# Point defects in crystals that contain cobalt: defect formation energy and density of states near the Fermi level

For 9 point defects in crystals that contain cobalt we give the defect formation energy and density of states near the Fermi level. All values were computed with PBE using VASP 6.6.1.

```
crystal      crystal structure                                                                         defect  defect formation energy (eV)  DOS within 0.4 eV of the Fermi level (states/eV per atom)
CoIr                      R-3m  Co-on-Ir antisite, −1.5% biaxial strain in the (0001) plane, cell of 32 atoms                        -0.255                                                       1.39
Mn2Co21B6                Fm-3m                             Mn-on-Co antisite (12-fold site), cell of 29 atoms                        -0.037                                                       1.19
Ta4Co2N                  Fd-3m                                               B interstitial, cell of 29 atoms                         0.647                                                       0.90
TiAl5CoMo               P4/mmm                    Co-on-Al antisite (next to 8 Al and 4 Mo), cell of 32 atoms                         0.966                                                       0.84
MnFe2Co6Si3             I4/mmm              Mn-on-Co antisite (next to 2 Fe, 2 Mn and 4 Si), cell of 24 atoms                         0.201                                                       0.58
FeCoSi4                   R-3m                                                   Fe vacancy, cell of 23 atoms                         1.500                                                       0.49
CoNiSi2                   P2_1                                            Ni-on-Co antisite, cell of 32 atoms                         0.381                                                       0.36
Co2NiSi6                I4/mmm                                    Si vacancy (next to 4 Co), cell of 44 atoms                         2.272                                                       0.28
Co4NiSi10                 C2/m                                              Si interstitial, cell of 46 atoms                         2.478                                                       0.23
```

The extremes of defect formation energy are the Si interstitial in Co4NiSi10 with 2.478 eV and the Co-on-Ir antisite in CoIr with -0.255 eV. The defect formation energy tends to fall as the density of states near the Fermi level rises.

The tendency does not hold for the B interstitial in Ta4Co2N and the Mn-on-Co antisite in MnFe2Co6Si3. Although the B interstitial in Ta4Co2N has the higher density of states near the Fermi level of the two (0.90 states/eV per atom, 0.58 states/eV per atom), its defect formation energy of 0.647 eV is higher than the 0.201 eV of the Mn-on-Co antisite in MnFe2Co6Si3. For the 3 crystals that contain nickel, the mean defect formation energy is 1.710 eV. The remaining crystals give 0.504 eV. The defects are neutral, and their energies are for atoms exchanged with the pure elements.